Calculated values of change in volume per atom and distance to the site's neighbours for 9 point defects in crystals that contain yttrium are given below. All runs used CHGNet 0.3.0 in the chgnet package.

<table>
<tr><th>crystal</th><th>crystal structure</th><th>defect</th><th>change in volume (%)</th><th>mean distance to neighbours (Å)</th></tr>
<tr><td>LaYO3</td><td>P-3m1</td><td>Sc-doped, cell of 30 atoms</td><td>-1.14</td><td>2.54</td></tr>
<tr><td>YNbO4</td><td>P2/c</td><td>Ti-doped, cell of 24 atoms</td><td>-0.88</td><td>1.90</td></tr>
<tr><td>LaYAl2O6</td><td>R32</td><td>Sr-doped, cell of 40 atoms</td><td>0.69</td><td>2.49</td></tr>
<tr><td>YN</td><td>rock salt</td><td>3.7% Sr</td><td>0.77</td><td>2.60</td></tr>
<tr><td>YCuO2</td><td>R-3m</td><td>25% Cd</td><td>1.02</td><td>2.15</td></tr>
<tr><td>YSc2N3</td><td>Immm</td><td>16.7% C</td><td>1.63</td><td>2.39</td></tr>
<tr><td>Y2Sc3N5</td><td>Immm</td><td>20% C</td><td>1.95</td><td>2.40</td></tr>
<tr><td>YScN2</td><td>P4/mmm</td><td>S-doped, cell of 32 atoms</td><td>2.63</td><td>2.57</td></tr>
<tr><td>YTiAl2O6</td><td>R3</td><td>12.5% Pb</td><td>5.05</td><td>2.47</td></tr>
</table>

At the top of the range for change in volume per atom stood YTiAl2O6 with 12.5% Pb with 5.05 %, and at the bottom stood Sc-doped LaYO3 with -1.14 %. In this table, knowing the change in volume per atom of a crystal said little about its distance to the site's neighbours.